We ran PW91 calculations in SIESTA for 10 crystals of space group I4/m and report their band gap, formation energy and mean nearest-neighbour distance in the following table. The mean atomic mass is listed for reference and follows from the formula, not from any calculation.

| crystal | band gap (eV) | mean atomic mass (u) | formation energy (eV/atom) | mean nearest-neighbour distance (Å) |
|---|---|---|---|---|
| Sr2HfPbO6 | 1.78 | 65.7 | -2.61 | 2.2017 |
| Sr2HfSnO6 | 3.61 | 56.8 | -2.88 | 2.1925 |
| Sr2TiMoS6 | 0.00 | 51.1 | -1.48 | 2.5375 |
| Sr2HfTiO6 | 2.64 | 49.8 | -3.40 | 2.1238 |
| Sr2TiIrS6 | 0.00 | 60.8 | -1.33 | 2.5191 |
| Sr2TiRuS6 | 0.00 | 51.7 | -1.36 | 2.5285 |
| Sr2ScVO6 | 1.36 | 36.7 | -3.17 | 2.0666 |
| Sr2HfNbO6 | 0.00 | 54.3 | -3.21 | 2.1725 |
| Sr2TiOsS6 | 0.00 | 60.6 | -1.30 | 2.5179 |
| Sr2ZrHfO6 | 3.74 | 54.1 | -3.48 | 2.2008 |

In most cases, the crystal with the larger mean nearest-neighbour distance also has the higher formation energy. Against the tendency, the formation energy of Sr2TiMoS6 is lower than that of Sr2TiOsS6 (-1.48 eV/atom against -1.30 eV/atom), even though Sr2TiMoS6 has the larger mean nearest-neighbour distance (2.5375 Å against 2.5179 Å). At the top of the range in mean nearest-neighbour distance sits Sr2TiMoS6 with 2.5375 Å, and at the bottom Sr2ScVO6 with 2.0666 Å. The band gaps here come from PW91, which usually gives smaller values than measurement.